VASP 6.6.1 was used with r2SCAN to calculate band gap on the k-point mesh and maximum atomic spin moment. The calculations cover 12 crystals that contain lanthanum. The table below gives the results. PBE+U was used for an earlier relaxation of the crystal structures. Zero stands for any gap under 0.1 eV.

```
crystal       structure  gap on the k-point mesh (eV)  max. spin moment of an atom (μB)
Sr3LaCoO6          R-3c                           1.9                              0.00
La3MnPbO8          Cmcm                           1.6                              1.73
LiLa4CrO8          Cmmm                           1.5                              2.74
La2MgVO6            R-3                           0.6                              0.95
La3V5SiO14           P1                           0.5                              1.89
LaVSn2O7           Cmme                           0.5                              1.83
KLaMnO3            C2/m                           0.3                              4.31
La2CoRuO6        P2_1/c                           0.3                              2.58
La4Cr2Os4O19       I222                           0.2                              2.67
LaCo2Bi2O7       Cmc2_1                           0.0                              2.84
La3Mn5SnO14        P321                           0.0                              3.98
Ba2LaMn4O8         Cmmm                           0.0                              4.26
```

Sorting by maximum atomic spin moment gives a rough picture of the band gap on the k-point mesh. Crystals with a larger maximum atomic spin moment mostly have a smaller band gap on the k-point mesh. KLaMnO3 and LaCo2Bi2O7 are an example of an exception. Although the maximum atomic spin moment of KLaMnO3 is larger, at 4.31 μB against 2.84 μB, its band gap on the k-point mesh is larger, at 0.3 eV against 0.0 eV.

The results say nothing about whether every crystal can be made. Some of these crystals exist only on paper.